Listed are 7 crystals that contain oxygen and their minimum direct gaps. The calculations used GLLB-SC and were carried out in GPAW. The crystal structures were relaxed beforehand with PBE. No calculation lies behind the mean atomic mass. It follows directly from the formula.

```
crystal    structure  minimum direct gap (eV)  mean atomic mass (u)
NaTaO3           R-3                    7.396                    50
SiGe3O8           C2                    6.572                    31
TiO2           Fd-3m                    5.642                    27
HfSO           P2_13                    5.461                    76
YAl2GaO6         R32                    5.075                    31
MgZn2SnO4      P-42m                    1.831                    42
Zn2CdO3         Imm2                    1.418                    49
```

The mean atomic mass and the minimum direct gap show no clear relation in this table. At one end of the minimum direct gap column stands NaTaO3 with 7.396 eV. At the other end stands Zn2CdO3 with 1.418 eV.